Outward shift of the neighbours and maximum shift of a host atom for nitrogen vacancies

Here is what I got for 17 nitrogen vacancies. The table lists their outward shift of the neighbours and maximum shift of a host atom, all calculated with SevenNet-0 in SevenNet 0.13.0.

| crystal | crystal structure | defect | mean outward shift of neighbours (Å) | max. shift of a host atom (Å) |
|---|---|---|---|---|
| BC2N | P222_1 | N vacancy, −0.8% biaxial strain in the (010) plane, cell of 63 atoms | 0.296 | 0.33 |
| MoN | P6_3mc | N vacancy (site 2 of 2), cell of 31 atoms | -0.003 | 0.07 |
| ZrN | I4/mmm | N vacancy, −3% biaxial strain in the (001) plane, cell of 31 atoms | -0.022 | 0.03 |
| ZrTiN2 | P4/mmm | N vacancy (next to 4 Ti and 2 Zr), +1.5% biaxial strain in the (001) plane, cell of 31 atoms | 0.045 | 0.10 |
| AlGaB2N4 | Amm2 | N vacancy (next to 2 Al and 2 B), cell of 31 atoms | 0.125 | 0.38 |
| Si3Ge3N8 | R3 | N vacancy (next to 3 Si), cell of 27 atoms | -0.020 | 0.19 |
| GaN | zinc blende | N vacancy, cell of 31 atoms | -0.136 | 0.14 |
| Ge3N4 | P6_3/m | N vacancy (site 1 of 2), cell of 27 atoms | -0.157 | 0.16 |
| NbCr2MoN2 | P4mm | N vacancy (next to 1 Cr, 4 Mo and 1 Nb), cell of 23 atoms | -0.133 | 0.46 |
| AlGaIn2N4 | P2_1 | N vacancy (next to 1 Ga and 3 In), cell of 31 atoms | -0.097 | 0.21 |
| Nb2CN | Imm2 | N vacancy, cell of 31 atoms | 0.059 | 0.07 |
| YScN2 | C2/m | N vacancy (next to 3 Sc and 3 Y), cell of 23 atoms | 0.106 | 0.16 |
| Al4GaInN6 | P3m1 | N vacancy (site 6 of 6), cell of 35 atoms | -0.002 | 0.22 |
| Ge2SiN4 | Pm | N vacancy (site 8 of 8), cell of 41 atoms | -0.074 | 0.34 |
| Si2GeSn3N8 | Pm | N vacancy (site 6 of 8), cell of 27 atoms | 0.842 | 0.84 |
| NbMoN2 | P-6m2 | N vacancy, cell of 35 atoms | -0.117 | 0.23 |
| Sc8Al2GaInN12 | P-1 | N vacancy (site 6 of 6), cell of 23 atoms | 0.060 | 0.07 |

The N vacancy in Si2GeSn3N8 has the largest maximum shift of a host atom in the table at 0.84 Å, and the N vacancy in ZrN has the smallest maximum shift of a host atom at 0.03 Å. I can't see any clear relation between the maximum shift of a host atom and the outward shift of the neighbours in this table.